We look at 6 crystals of space group R-3m in this table. The lattice parameter a, Fermi velocity and density of states near the Fermi level were calculated with vdW-DF3-opt1, using Quantum ESPRESSO 7.5. The mean atomic mass is listed for comparison. It is worked out from the formula alone.

| crystal | a (Å) | mean atomic mass (u) | mean Fermi velocity (×10⁵ m/s) | DOS within 0.2 eV of the Fermi level (states/eV per atom) |
|---|---|---|---|---|
| PdRuO2 | 2.84 | 59.9 | 3.21 | 0.758 |
| PdRhO2 | 3.02 | 60.3 | 5.26 | 0.167 |
| PdIrO2 | 3.12 | 82.7 | 3.30 | 0.280 |
| Sc2GeS | 3.73 | 48.7 | 4.46 | 0.308 |
| Sc2GeSe | 3.83 | 60.4 | 5.24 | 0.223 |
| Sc2GeTe | 3.97 | 72.5 | 5.83 | 0.183 |

Of all crystals here, Sc2GeTe has the highest Fermi velocity: 5.83 ×10⁵ m/s. PdRuO2 has the lowest Fermi velocity: 3.21 ×10⁵ m/s. Compare the density of states near the Fermi level with the Fermi velocity. On the whole, a higher density of states near the Fermi level comes with a lower Fermi velocity. The tendency does not always hold. For Sc2GeS the density of states near the Fermi level is 0.308 states/eV per atom, for PdIrO2 it is 0.280 states/eV per atom. The Fermi velocity of Sc2GeS is 4.46 ×10⁵ m/s, which is higher than the 3.30 ×10⁵ m/s of PdIrO2.